### Calculated transverse speed of sound, Young's modulus, formation energy and longitudinal speed of sound of crystals that contain caesium

The table lists the transverse speed of sound, Young's modulus, formation energy and longitudinal speed of sound of 8 crystals that contain caesium. All values were calculated with PBE in Quantum ESPRESSO 7.5.

```
crystal             structure  transverse speed of sound (km/s)  Young's modulus (GPa)  formation energy (eV/atom)  longitudinal speed of sound (km/s)
CsLi3F4                 Pm-3m                             2.393                     41                       -2.30                                 4.4
Cs2Ca2Br5Cl            I4/mmm                             1.783                     28                       -2.13                                 3.2
CsPbF3       cubic perovskite                             1.722                     44                       -2.52                                 3.3
CsPbCl3      cubic perovskite                             1.544                     25                       -1.58                                 3.0
Cs2CdCl4               I4/mmm                             1.428                     19                       -1.68                                 2.7
Cs2CdCl2F2             I4/mmm                             1.392                     20                       -2.04                                 2.8
Cs3KBr4                 Im-3m                             1.308                     17                       -1.81                                 2.4
Cs2Rb2PI                 R-3m                             1.070                      9                       -0.67                                 2.0
```

The formation energy is highest for Cs2Rb2PI, at -0.67 eV/atom, and lowest for CsPbF3, at -2.52 eV/atom. A trend links the two properties. When the Young's modulus is higher, the formation energy is usually lower. An exception is CsPbCl3. Its Young's modulus of 25 GPa is higher than the 17 GPa of Cs3KBr4. Its formation energy of -1.58 eV/atom is higher than the -1.81 eV/atom of Cs3KBr4. On average, the formation energy is -2.29 eV/atom for the 3 crystals that contain fluorine. For the rest, it is -1.57 eV/atom.